Calculations with HSE06 in VASP 6.6.1 supplied the band gaps shown below for 8 crystals that contain tellurium. The geometries were taken from an earlier relaxation with r2SCAN. Mean atomic masses are derived from the formulae, not from the calculations.

<table>
<tr><th>crystal</th><th>mean atomic mass (u)</th><th>band gap (eV)</th></tr>
<tr><td>Hg3Pb3Te5S (Pmmm)</td><td>157.79</td><td>0.00</td></tr>
<tr><td>Hg4TeSe3 (Cmmm)</td><td>145.86</td><td>0.00</td></tr>
<tr><td>Hg2TeS (Fmmm)</td><td>140.21</td><td>0.00</td></tr>
<tr><td>Hg4Te2SeS (P3m1)</td><td>146.07</td><td>0.00</td></tr>
<tr><td>GaIn3Te2S2 (F222)</td><td>91.69</td><td>0.41</td></tr>
<tr><td>Zn4Hg2Te4SeS (C2)</td><td>107.01</td><td>1.06</td></tr>
<tr><td>Mg3Hg2Te5 (I-4m2)</td><td>111.21</td><td>1.40</td></tr>
<tr><td>ZnBeTe2 (P-4m2)</td><td>82.40</td><td>2.57</td></tr>
</table>

Crystals with a higher mean atomic mass tend to have a smaller band gap, although the relation is not strict. The tendency does not hold for Mg3Hg2Te5 and GaIn3Te2S2. With a mean atomic mass of 111.21 u, Mg3Hg2Te5 exceeds GaIn3Te2S2 (91.69 u), while its band gap of 1.40 eV is larger than the 0.41 eV of GaIn3Te2S2. Splitting the table gives a mean band gap of 0.29 eV for the 5 crystals that contain sulfur and of 1.32 eV for all others.